The table lists the maximum gap near the Fermi level and change in volume per atom of 10 point defects in crystals that contain titanium, calculated with PBEsol in VASP.

| crystal | crystal structure | defect | max. gap near the Fermi level (eV) | change in volume (%) |
|---|---|---|---|---|
| ZrHfTi2O8 | Cm | 25% Pd | 1.6 | 0.76 |
| TiGeO4 | Cmmm | 6.25% N | 0.8 | 1.05 |
| TiSiO4 | Cmmm | Cl-doped, cell of 24 atoms | 1.1 | 4.75 |
| SrHfTiPbO6 | Pmm2 | 8.33% F | 2.8 | 1.80 |
| TiSiC2 | P6_3mc | 12.5% Sb | 1.1 | 1.83 |
| TiO2 | I4_1/amd | Nb-doped, cell of 30 atoms | 2.2 | 1.26 |
| BaTiO3 | R3m | 14.3% La | 2.0 | −2.50 |
| HfTi3O8 | C2/m | 8.33% Ga | 2.0 | 0.12 |
| TiNiSi | half-Heusler | 25% Co | 0.7 | 0.14 |
| MgTiO3 | R-3 | 25% Nb | 3.4 | 1.99 |

Of all crystals listed, Cl-doped TiSiO4 has the largest change in volume per atom (4.75 %), while BaTiO3 with 14.3% La has the smallest change in volume per atom (−2.50 %). No consistent trend connects the change in volume per atom with the maximum gap near the Fermi level in this table.